Results for crystals of space group P4/mmm that contain rhodium: elastic constant C44 and elastic constant C11

We ran PET-OMat-S calculations in UPET 0.3.1 for 17 crystals of space group P4/mmm that contain rhodium, and the table gives their elastic constant C44 and elastic constant C11.

```
crystal     C44 (GPa)  C11 (GPa)
In2CuRh         45.93        103
Ti2AlRh         52.38        121
Fe2NiRh         93.40        171
Al2PtRh         87.20        194
TiAlRh2         76.28        196
Al4CoNiRh2     114.97        197
TiAl5Rh         70.17        213
Al5RhMo2        70.98        217
Al3Ni2Rh       113.68        237
Al4Ni2AgRh      85.78        238
Co2RhRu        176.50        268
Al6PtRh4Ir     103.23        282
Co2NiRh        139.06        294
TaRhRu2        168.81        359
TaVRh2         114.28        365
TaCo2Rh        178.67        366
Co2RhW         178.59        386
```

- The highest elastic constant C11 in the table belongs to Co2RhW, at 386 GPa. At the other end is In2CuRh, with 103 GPa.
- Crystals with a higher elastic constant C11 mostly have a higher elastic constant C44 as well.
- An exception appears with TiAl5Rh (elastic constant C11 213 GPa, elastic constant C44 70.17 GPa) and Fe2NiRh (elastic constant C11 171 GPa, elastic constant C44 93.40 GPa): the crystal with the higher elastic constant C11, TiAl5Rh, has the lower elastic constant C44.
- A close match in elastic constant C11 does not mean a close elastic constant C44: TaVRh2 (365 GPa, 114.28 GPa) and TaCo2Rh (366 GPa, 178.67 GPa) show this.